**Calculated density of states near the Fermi level, mean nearest-neighbour distance and work function of films that contain niobium**

The following table gives calculated values for the density of states near the Fermi level, mean nearest-neighbour distance and work function of 12 films that contain niobium. All values come from r2SCAN calculations performed in the unnamed code.

| crystal | crystal structure | film | DOS within 0.2 eV of the Fermi level (states/eV per atom) | mean nearest-neighbour distance (Å) | work function (eV) |
|---|---|---|---|---|---|
| NbCd3(111) | Cu3Au type | 9.8 Å | 0.867 | 2.886 | 4.12 |
| Nb8Au(110) | I4/mmm | 6.8 Å | 1.210 | 2.786 | 4.52 |
| NbRh(101) | P4/mmm | 6.8 Å | 1.102 | 2.716 | 4.60 |
| NbPt8(001) | I4/mmm | 5.9 Å | 0.897 | 2.712 | 5.27 |
| NbWMo2(010) | Cmm2 | 9.1 Å | 0.746 | 2.694 | 4.60 |
| NbW2Mo(001) | – | 9 Å, Nb at the surface | 0.664 | 2.679 | 4.69 |
| TaNbRu2(110) | P4/mmm | 4.3 Å | 0.908 | 2.611 | 4.41 |
| ZrTi2NbSi4(100) | – | 10 Å, Nb at the surface | 0.518 | 2.545 | 3.99 |
| Nb2AsP(010) | Imm2 | 8.5 Å | 0.653 | 2.521 | 4.62 |
| Nb4As3P(010) | Cm | 5.1 Å | 0.687 | 2.502 | 4.48 |
| NbC(001) | rock salt | 4.5 Å | 0.338 | 2.129 | 3.28 |
| NbWO2(110) | – | 8 Å, W at the surface | 0.449 | 2.075 | 4.30 |

At the upper end of the range of mean nearest-neighbour distances stands NbCd3(111) with 2.886 Å, and at the lower end NbWO2(110) with 2.075 Å. As a rule, those crystals whose density of states near the Fermi level is higher also have a mean nearest-neighbour distance that is larger. Not every crystal fits. NbRh(101) has a higher density of states near the Fermi level than NbCd3(111) (1.102 states/eV per atom against 0.867 states/eV per atom), but a smaller mean nearest-neighbour distance (2.716 Å against 2.886 Å).